For 11 crystals with the cubic perovskite structure, the Poisson's ratio, shear modulus and volume per atom given here were calculated with PET-OMat-S, using UPET.

```
crystal  Poisson's ratio  shear modulus (GPa)  volume per atom (Å³)
RbSnBr3            0.315                  8.2                 40.59
CaTlF3             0.296                 23.7                 18.37
KCaF3              0.277                 25.2                 17.98
SrNbO3             0.314                 71.3                 13.68
KNiF3              0.276                 39.3                 13.46
BaTiO3             0.233                104.0                 13.12
NaTaO3             0.262                109.3                 12.60
LiTaO3             0.278                102.6                 12.42
CrPbO3             0.364                 44.6                 11.91
LaAlO3             0.231                126.3                 11.06
YCoO3              0.264                 95.0                 10.33
```

Crystals with a higher shear modulus mostly have a lower Poisson's ratio. SrNbO3 goes against this trend. Its shear modulus is higher than that of KCaF3, 71.3 GPa against 25.2 GPa. Yet its Poisson's ratio is higher, 0.314 against 0.277. CrPbO3 and CaTlF3 form a further exception. The shear modulus of CrPbO3 is higher (44.6 GPa versus 23.7 GPa), while its Poisson's ratio (0.364) is higher than that of CaTlF3 (0.296). Of all entries, LaAlO3 has the lowest Poisson's ratio at 0.231, and CrPbO3 the highest at 0.364.